The maximum shift of a host atom, gap between filled and empty levels and defect formation energy of point defects in crystals that contain oxygen

Below, 8 point defects in crystals that contain oxygen are compared by their maximum shift of a host atom, gap between filled and empty levels and defect formation energy, each calculated with PBE as implemented in VASP.

\begin{tabular}{lrrrrr}
\hline
crystal & crystal structure & defect & max. shift of a host atom (Å) & gap between filled and empty levels (eV) & defect formation energy (eV) \\
\hline
Ga2SiO5 & Pnma & Ga vacancy (6-fold site), cell of 31 atoms & 0.36 & 0.00 & 9.778 \\
MgZn5O6 & P3m1 & Zn interstitial, cell of 37 atoms & 0.72 & 0.00 & 3.377 \\
Mg5Zn2O7 & C2/m & H interstitial, cell of 29 atoms & 0.24 & 0.00 & 2.952 \\
CaMn2O4 & C2/c & Mn vacancy (site 1 of 2), cell of 27 atoms & 1.31 & 0.00 & 2.905 \\
HfTi3O8 & P2 & Li interstitial, cell of 25 atoms & 0.16 & 0.00 & -0.671 \\
Mg3Zn4O7 & R3m & Mg-on-Zn antisite (site 4 of 4), cell of 42 atoms & 0.03 & 1.35 & -2.437 \\
MgZnO2 & P3m1 & Mg-on-Zn antisite (site 2 of 4), cell of 48 atoms & 0.02 & 1.61 & -2.481 \\
ScIn3O6 & R3 & Sc-on-In antisite (site 2 of 3), cell of 30 atoms & 0.07 & 2.22 & -4.910 \\
\hline
\end{tabular}

- Of all entries, the Mn vacancy in CaMn2O4 shows the largest maximum shift of a host atom, 1.31 Å, and the Mg-on-Zn antisite in MgZnO2 the smallest, 0.02 Å.
- Broadly, crystals with a larger gap between filled and empty levels tend to have a smaller maximum shift of a host atom.
- Still, there are departures from the trend, such as the Sc-on-In antisite in ScIn3O6 and the Mg-on-Zn antisite in Mg3Zn4O7. Here the Sc-on-In antisite in ScIn3O6 has the larger gap between filled and empty levels, at 2.22 eV against 1.35 eV, while its maximum shift of a host atom is larger, at 0.07 Å against 0.03 Å.